Calculated band gap, ionisation energy and electron affinity for single layers that contain bromine

Each of the 7 single layers that contain bromine in the table was calculated with PBE in ABINIT 10.8.3, and the columns give the band gap, ionisation energy and electron affinity that came out. Before these calculations, the structures had already been relaxed with PBEsol.

| crystal | band gap (eV) | ionisation energy (eV) | electron affinity (eV) |
|---|---|---|---|
| AuBr | 0.309 | 5.8 | 5.52 |
| LiBr | 5.420 | 7.3 | 1.89 |
| BiSbBr6 | 2.586 | 6.7 | 4.11 |
| AgBr | 1.837 | 6.3 | 4.46 |
| ZnSnBr6 | 2.118 | 7.1 | 4.94 |
| CuBr | 1.616 | 5.1 | 3.52 |
| ZnSnI4Br2 | 1.227 | 6.3 | 5.07 |

In the electron affinity column the two ends are AuBr and LiBr: AuBr has the largest electron affinity with 5.52 eV, and LiBr the smallest electron affinity with 1.89 eV. Most crystals with a larger electron affinity show a smaller band gap, but this holds as a tendency rather than a rule. The tendency does not hold for ZnSnBr6 and CuBr. The electron affinity of ZnSnBr6 is larger, 4.94 eV compared with 3.52 eV, but its band gap, 2.118 eV, is larger than that of CuBr, 1.616 eV.